## Cadmium-doped crystals that contain sulfur: calculated distance to the site's neighbours, substitution energy and change in volume per atom

Listed below are 6 cadmium-doped crystals that contain sulfur with their distance to the site's neighbours, substitution energy and change in volume per atom, all calculated with MACE-MPA-0+D3(BJ) in MACE.

```
crystal	crystal structure	defect	mean distance to neighbours (Å)	substitution energy (eV)	change in volume (%)
Na2S	Pnma	Cd-doped, cell of 24 atoms	2.731	1.8	0.5
Al4Se3S	P3m1	Cd-doped, +3% biaxial strain in the (0001) plane, cell of 32 atoms	2.635	0.9	1.2
Ga2SeS	P-6m2	Cd-doped, cell of 32 atoms	2.540	0.8	1.2
MgZn3Se2S2	P3m1	Cd-doped, cell of 32 atoms	2.592	0.4	1.4
CuInS2	P6_3/mmc	Cd-doped, cell of 32 atoms	2.328	0.1	1.0
Cu2AgPS4	I-42m	Cd-doped, cell of 32 atoms	2.507	0.1	2.4
```

In general, a higher substitution energy goes with a larger distance to the site's neighbours in this table. Consider Cd-doped Ga2SeS and Cd-doped MgZn3Se2S2. Although the substitution energy of Cd-doped Ga2SeS is higher (0.8 eV against 0.4 eV), its distance to the site's neighbours is smaller: 2.540 Å against 2.592 Å.